**Crystals of space group C2/m and their band gaps**

We calculated the band gaps of 11 crystals of space group C2/m at the r2SCAN level with Quantum ESPRESSO. The values are listed in the table below. Prior to these calculations, the geometries were optimised with PBE. Unlike the other columns, the mean atomic mass is obtained from the formula alone and not from the calculations.

| crystal | mean atomic mass (u) | band gap (eV) |
|---|---|---|
| Li2AgF3 | 30 | 2.677 |
| ZrTiO4 | 34 | 3.218 |
| Sc2S3 | 37 | 1.396 |
| Co3Ni2Si10 | 38 | 0.000 |
| Ni5S8 | 42 | 0.000 |
| Y2Cl3 | 57 | 0.932 |
| AlAg | 67 | 0.000 |
| Ba2LaTaO6 | 69 | 3.807 |
| Cs2BrCl | 95 | 4.875 |
| Ag | 108 | 0.000 |
| AuPd2Pt12 | 183 | 0.000 |

The mean atomic mass and the band gap do not appear to be correlated in any obvious way for these crystals.